**Ionisation energy, electron affinity and band gap of films with (100) faces**

Here we look at 9 films with (100) faces. For each one, the ionisation energy, electron affinity and band gap were computed with PW91, using VASP, and the results are collected in the table. Before these calculations, the crystal structures had been relaxed with a different method, PBEsol.

| crystal | crystal structure | film | ionisation energy (eV) | electron affinity (eV) | band gap (eV) |
|---|---|---|---|---|---|
| Sc2AlN3(100) | Cmc2_1 | 16.0 Å | 2.727 | 1.839 | 0.9 |
| GaIn2As3(100) | I-4m2 | 6.3 Å | 4.885 | 4.625 | 0.3 |
| Si3C(100) | Pmn2_1 | 10.0 Å | 4.890 | 4.411 | 0.5 |
| MgHg2SeS2(100) | I-4m2 | 4.2 Å | 5.605 | 4.109 | 1.5 |
| LiAlBr4(100) | Cmmm | 8.4 Å | 6.181 | 4.682 | 1.5 |
| Sc2O3(100) | C2/m | 16.9 Å | 6.576 | 2.781 | 3.8 |
| HfTiO4(100) | P2_1 | 14.6 Å | 7.337 | 5.034 | 2.3 |
| SnO2(100) | rutile | 9.5 Å | 8.148 | 6.451 | 1.7 |
| SiO2(100) | P4_12_12 | 5.0 Å | 8.653 | 2.983 | 5.7 |

As a rough rule, crystals with a larger band gap also tend to have a higher ionisation energy. Sc2O3(100) and SnO2(100) run against this tendency. Sc2O3(100) has the larger band gap of the two (3.8 eV and 1.7 eV), while its ionisation energy is lower (6.576 eV and 8.148 eV). Splitting the table helps here. Crystals that contain oxygen, 4 in all, average 3.4 eV in band gap, and the rest average 0.9 eV.